The table below gives calculated values of the mean nearest-neighbour distance, density and formation energy for 16 crystals of space group Cm. All calculations used PBEsol as implemented in VASP 6.6.1.

```
crystal      mean nearest-neighbour distance (Å)  density (g/cm³)  formation energy (eV/atom)
Al4GaAsP4                                  2.374             3.00                       -0.51
Na3AgH4O4                                  1.427             3.29                       -1.13
Al3Ga3PN5                                  1.944             4.42                       -0.79
Zr2HfNbO8                                  2.044             5.84                       -3.29
Y2AlGa2N5                                  2.010             5.78                       -0.97
Zn3CdHg2Se6                                2.508             6.44                       -0.47
ZnCd3TeSe2S                                2.494             5.50                       -0.53
Al2GaP2N                                   2.073             3.35                       -0.62
Mg2ZnCd3O6                                 2.026             5.44                       -1.65
Al2GaBAs4                                  2.274             4.42                       -0.15
Ga4BiSb3                                   2.655             6.05                       -0.06
V3MnAl2B4                                  2.029             5.20                       -0.61
In4AsN3                                    2.228             6.57                        0.11
MgHg3Te4                                   2.808             6.87                       -0.30
ZrTa2PbSe8                                 2.502             6.39                       -0.60
AlIn6As6P                                  2.568             5.26                       -0.23
```

Crystals with a higher formation energy tend to have a larger mean nearest-neighbour distance as well. Exceptions do occur. In4AsN3 has a higher formation energy than Zn3CdHg2Se6 (0.11 eV/atom against -0.47 eV/atom), yet its mean nearest-neighbour distance is smaller (2.228 Å against 2.508 Å). Of all entries, MgHg3Te4 has the largest mean nearest-neighbour distance (2.808 Å) and Na3AgH4O4 the smallest (1.427 Å). Whether each of these crystals can actually be made is not established by such calculations. Some are known only on paper.